Below are 9 crystals of space group P4mm. The columns give their band gap and mean nearest-neighbour distance. These values come from optB88-vdW calculations in CP2K 2026.2.

```
crystal    band gap (eV)  mean nearest-neighbour distance (Å)
Cd4TeSe2S           0.00                                2.770
YVCu2Si4            0.00                                2.536
TaCo3Ru3W           0.00                                2.602
YTaCu2Si4           0.00                                2.555
YHfCu2Si4           0.00                                2.582
ZnCuSn2O4           0.00                                2.074
ZnGeSn2O4           1.48                                2.135
BaSrTi2O6           1.76                                2.091
TiGeO3              1.82                                1.927
```

The band gap mostly falls as the mean nearest-neighbour distance grows. A few crystals may break this pattern. Compare ZnGeSn2O4 with ZnCuSn2O4. The mean nearest-neighbour distance is larger for ZnGeSn2O4, at 2.135 Å against 2.074 Å. The band gap of ZnGeSn2O4, 1.48 eV, is nevertheless larger than that of ZnCuSn2O4, 0.00 eV. The largest mean nearest-neighbour distance belongs to Cd4TeSe2S, with 2.770 Å. The smallest belongs to TiGeO3, with 1.927 Å. The mean nearest-neighbour distance hardly differs between ZnCuSn2O4 and BaSrTi2O6. It is 2.074 Å and 2.091 Å. The band gap is clearly different, at 0.00 eV and 1.76 eV.